**Point defects in crystals that contain indium: calculated distance to the site's neighbours and change in volume per atom**

For 10 point defects in crystals that contain indium I computed distance to the site's neighbours and change in volume per atom at the PET-OMat-S level in UPET 0.3.1. The table gives the values.

\begin{tabular}{lrrrr}
\hline
crystal & crystal structure & defect & mean distance to neighbours (Å) & change in volume (\%) \\
\hline
GaInO3 & R3c & 12.5\% Mo & 2.167 & 0.140 \\
Al3InO6 & R3 & Pb-doped, cell of 40 atoms & 2.249 & 5.299 \\
InN & rock salt & 25\% V & 2.346 & -2.963 \\
CuInS2 & I-42d & Zn-doped, cell of 32 atoms & 2.376 & -1.673 \\
Al3In3Sb4P2 & P3m1 & 25\% Si & 2.547 & 0.599 \\
InP & I-4m2 & Sn-doped, −0.5\% biaxial strain in the (001) plane, cell of 32 atoms & 2.560 & 0.121 \\
AlInS3 & R-3 & Cl-doped, cell of 30 atoms & 2.795 & 1.373 \\
LuInAu2 & Heusler & Mg-doped, cell of 32 atoms & 2.868 & -0.284 \\
In6Sb2As3P & P3m1 & 16.7\% Hg & 2.938 & -0.671 \\
InPbTe2 & R-3m & 12.5\% Cl & 3.249 & 0.656 \\
\hline
\end{tabular}

Comparing the distance to the site's neighbours with the change in volume per atom, I find no consistent pattern. The largest distance to the site's neighbours in the table belongs to InPbTe2 with 12.5% Cl (3.249 Å), the smallest to GaInO3 with 12.5% Mo (2.167 Å).